Table of elastic constant C33 and product of resistivity and mean free path for crystals of space group P4/mmm

I ran PBE calculations in VASP for 7 crystals of space group P4/mmm, and the table gives their elastic constant C33 and product of resistivity and mean free path.

| crystal | C33 (GPa) | resistivity × mean free path (×10⁻¹⁶ Ω m²) |
|---|---|---|
| TiCrCN | 507.13 | 9.954 |
| MnPd | 163.71 | 10.901 |
| Al2RhIr | 301.92 | 17.696 |
| ZrCrN2 | 498.36 | 9.689 |
| TaAl | 221.18 | 12.762 |
| TaNi2Ru | 330.79 | 9.818 |
| ZrHfN2 | 560.16 | 6.618 |

- In this set, Al2RhIr has the largest product of resistivity and mean free path and ZrHfN2 the smallest product of resistivity and mean free path, with values of 17.696 ×10⁻¹⁶ Ω m² and 6.618 ×10⁻¹⁶ Ω m².
- Where the elastic constant C33 is higher, the product of resistivity and mean free path is mostly smaller.
- Against this trend, Al2RhIr has a product of resistivity and mean free path of 17.696 ×10⁻¹⁶ Ω m², which is larger than the 10.901 ×10⁻¹⁶ Ω m² of MnPd, although its elastic constant C33 of 301.92 GPa is higher than the 163.71 GPa of MnPd.